Computed change in volume per atom and distance to the site's neighbours across point defects in crystals that contain indium

Below are the change in volume per atom and distance to the site's neighbours for 12 point defects in crystals that contain indium, calculated with MACE-MPA-0 as implemented in MACE.

| crystal | crystal structure | defect | change in volume (%) | mean distance to neighbours (Å) |
|---|---|---|---|---|
| MnIn2FeO6 | P-6m2 | 12.5% Sn | -0.2 | 2.14 |
| ScAlIn2O6 | R3 | 25% Zn | -1.2 | 2.20 |
| YSc2InN4 | I-4m2 | 12.5% Ti | -0.7 | 2.24 |
| Sc3InN4 | P4/mmm | O-doped, −2.4% biaxial strain in the (001) plane, cell of 32 atoms | -0.2 | 2.30 |
| CrIn2TeO8 | Cmmm | Br-doped, cell of 24 atoms | 5.9 | 2.37 |
| AlIn3As4 | P-43m | Zn-doped, cell of 32 atoms | 0.4 | 2.51 |
| InAlSb2 | P3m1 | Si-doped, cell of 36 atoms | -1.4 | 2.54 |
| Ga3In2As5 | Cm | 16.7% Ge | -1.2 | 2.54 |
| GaIn3P4 | Amm2 | 25% Se | 4.0 | 2.71 |
| In3As2P | I-4m2 | 16.7% Pb, −1.5% biaxial strain in the (001) plane | 2.7 | 2.77 |
| InS | Pnnm | Bi-doped, cell of 32 atoms | 1.1 | 2.78 |
| Ba10Al10InBi | Pmm2 | 10% Y | -1.6 | 3.94 |

The change in volume per atom does not follow the distance to the site's neighbours in any clear way in this set. Looking at the distance to the site's neighbours, the extremes are Ba10Al10InBi with 10% Y at 3.94 Å and MnIn2FeO6 with 12.5% Sn at 2.14 Å.